Calculations with PET-MAD-S 1.6+D3(BJ), carried out in UPET 0.3.1, provide the maximum zone-centre phonon frequency without LO shift and density of the 13 crystals that contain selenium listed below.

| crystal | max. phonon at Γ, no LO shift (cm⁻¹) | density (g/cm³) |
|---|---|---|
| AlSe (P-6m2) | 456 | 3.530 |
| AlSe (C2/m) | 452 | 3.361 |
| Mo4Te2Se3S3 (Pm) | 408 | 6.502 |
| Mg3HgSe2S2 (Pmm2) | 370 | 4.132 |
| Zr3SnSe6S2 (Pm) | 317 | 5.130 |
| SnSeS (C2/m) | 317 | 5.163 |
| Hf2Se3S (P3m1) | 301 | 7.117 |
| Cd7Se3S4 (R3m) | 298 | 5.184 |
| Ta3SeI7 (P6_3mc) | 279 | 7.404 |
| Hg4Te2SeS (Amm2) | 231 | 7.821 |
| HgSe (P3_221) | 226 | 8.691 |
| Zn2InCuSe4 (I-42m) | 221 | 5.583 |
| BiSbTe2Se (Cm) | 183 | 6.934 |

The highest density in the table belongs to HgSe (8.691 g/cm³). The lowest belongs to AlSe (C2/m) (3.361 g/cm³). In general, crystals with a higher density have a lower maximum zone-centre phonon frequency without LO shift, although the relation is not strict.

This does not hold for Hf2Se3S and Zn2InCuSe4. The density is 7.117 g/cm³ for Hf2Se3S and 5.583 g/cm³ for Zn2InCuSe4, whereas the maximum zone-centre phonon frequency without LO shift is 301 cm⁻¹ for Hf2Se3S and 221 cm⁻¹ for Zn2InCuSe4, so that the maximum zone-centre phonon frequency without LO shift of Hf2Se3S is higher. A second exception is given by Hg4Te2SeS and BiSbTe2Se. Of the two, the higher density belongs to Hg4Te2SeS (7.821 g/cm³, against 6.934 g/cm³ for BiSbTe2Se), while its maximum zone-centre phonon frequency without LO shift of 231 cm⁻¹ is nonetheless higher than the 183 cm⁻¹ of BiSbTe2Se. For the 3 crystals in the table that contain tellurium, the mean density amounts to 7.086 g/cm³. The remaining crystals average 5.530 g/cm³. Whether all of these crystals can be made is not shown by calculations of this kind. Several may exist only on paper.